Carbon vacancies in crystals that contain carbon: computed maximum shift of a host atom, defect formation energy and outward shift of the neighbours

The following maximum shift of a host atom, defect formation energy and outward shift of the neighbours of 7 carbon vacancies in crystals that contain carbon were calculated with UPET 0.3.1 at the PET-OMat-S+D3(BJ) level.

| crystal | crystal structure | defect | max. shift of a host atom (Å) | defect formation energy (eV) | mean outward shift of neighbours (Å) |
|---|---|---|---|---|---|
| SrC2 | I4/mmm | C vacancy, cell of 47 atoms | 0.418 | 3.2 | -0.418 |
| TiSiC2 | P6_3mc | C vacancy (next to 3 Si and 1 Ti), cell of 31 atoms | 0.304 | 1.5 | -0.024 |
| GeSiC2 | P-4m2 | C vacancy, cell of 31 atoms | 0.087 | 3.0 | -0.012 |
| Si5GeSnC5 | Cm | C vacancy (site 3 of 3), cell of 35 atoms | 0.442 | 0.4 | 0.011 |
| SiC | P6_3mc | C vacancy (site 2 of 2), cell of 31 atoms | 0.036 | 3.7 | 0.024 |
| Si5SnC6 | P3m1 | C vacancy (site 3 of 6), cell of 47 atoms | 0.065 | 3.7 | 0.027 |
| SiSnC2 | P3m1 | C vacancy (next to 3 Si and 1 Sn), cell of 31 atoms | 0.445 | 2.6 | 0.251 |

In general, the defect formation energy is lower where the maximum shift of a host atom is larger. The C vacancy in SrC2 and the C vacancy in TiSiC2 go against this tendency: the C vacancy in SrC2 has the larger maximum shift of a host atom (0.418 Å against 0.304 Å), yet its defect formation energy is higher (3.2 eV against 1.5 eV). Similar maximum shifts of a host atom (0.442 Å for the C vacancy in Si5GeSnC5, 0.445 Å for the C vacancy in SiSnC2) come here with clearly different defect formation energies, 0.4 eV and 2.6 eV. The maximum shifts of a host atom span 0.036 Å (the C vacancy in SiC) to 0.445 Å (the C vacancy in SiSnC2).

All defects are in the neutral state. Their energies refer to exchange of atoms with the pure elements.